**Computed densities of states near the Fermi level for crystals of space group Cmmm**

The table below collects the densities of states near the Fermi level for 10 crystals of space group Cmmm, computed with PBEsol in Quantum ESPRESSO. Keep in mind that the mean atomic mass is not an output of the calculations, because the formula fixes it.

| crystal | mean atomic mass (u) | DOS within 0.2 eV of the Fermi level (states/eV per atom) |
|---|---|---|
| Al4CuPt2Ir | 94.2 | 0.35 |
| Mn2InB2 | 49.3 | 0.73 |
| YCoIr4 | 152.8 | 1.31 |
| HfMoSe4 | 98.4 | 0.76 |
| CaZn4Cu | 60.9 | 0.42 |
| ZrGe2O | 63.1 | 0.30 |
| ZrSn2O | 86.2 | 0.38 |
| ZrPb2O | 130.4 | 0.62 |
| PtRhO4 | 60.3 | 0.65 |
| WSnO4 | 61.1 | 0.42 |

Nothing in the table has a density of states near the Fermi level above that of YCoIr4, 1.31 states/eV per atom, or below that of ZrGe2O, 0.30 states/eV per atom. Here the mean atomic mass doesn't say much about the density of states near the Fermi level, and the two don't line up in any clear way. For ZrGe2O 0.30 states/eV per atom, ZrSn2O 0.38 states/eV per atom, ZrPb2O 0.62 states/eV per atom, where one element steps down a group, the density of states near the Fermi level increases from each crystal to the next.